This file covers 16 films that contain silicon. Their minimum direct gap and ionisation energy are results of calculations with HSEsol in VASP 6.6.1, not measured values. Before the present calculations, each structure was relaxed with PBEsol.

```
crystal          crystal structure                     film  minimum direct gap (eV)  ionisation energy (eV)
SiGeO4(100)                P-42_1m                    6.5 Å                      4.9                     9.8
SiO2(110)                    I-42d                    8.8 Å                      5.4                     9.4
MgSiO3(100)                      –   12 Å, O at the surface                      6.5                     9.1
SiGeN2O(010)                    Cm                    6.0 Å                      3.3                     7.6
SiS2(110)                    I-42d                    9.7 Å                      3.4                     7.5
Si3N4(0001)                 P6_3/m                    7.3 Å                      3.2                     6.7
Mg2Si2SO5(100)                   –   12 Å, S at the surface                      3.7                     6.7
SiC(11-20)                wurtzite         10.8 Å, H-capped                      3.6                     5.7
MgSiAs2(110)                 I-42d                    8.4 Å                      1.5                     5.7
SiGeSn2(11-20)                 R3m          4.3 Å, H-capped                      2.6                     5.4
Si5Ge(100)                    Imm2          7.7 Å, H-capped                      1.8                     5.2
Si3Sn(11-20)                   R3m          8.1 Å, H-capped                      1.7                     5.1
SiGe(100)                     Pmma          9.8 Å, H-capped                      1.7                     4.9
Si3GeSn2(100)                I-4m2          8.3 Å, H-capped                      1.5                     4.9
SiGeSn(100)                   C2/m         12.4 Å, H-capped                      1.3                     4.8
Mg2Si2SeO5(100)                  –  12 Å, Se at the surface                      1.8                     4.6
```

Within the table, the ionisation energy is highest for SiGeO4(100), at 9.8 eV, and lowest for Mg2Si2SeO5(100), at 4.6 eV. In general, a larger minimum direct gap is accompanied by a higher ionisation energy, with some exceptions.

One case that departs from this is Mg2Si2SeO5(100), whose minimum direct gap of 1.8 eV exceeds the 1.5 eV of MgSiAs2(110), while its ionisation energy of 4.6 eV is lower than the 5.7 eV of MgSiAs2(110). Another exception is found for Mg2Si2SO5(100) and SiGeN2O(010). Of the two, Mg2Si2SO5(100) has the larger minimum direct gap, at 3.7 eV against 3.3 eV, while its ionisation energy (6.7 eV) is lower than that of SiGeN2O(010) (7.6 eV). The 6 crystals that contain oxygen have a mean ionisation energy of 7.9 eV, compared with 5.6 eV for the others.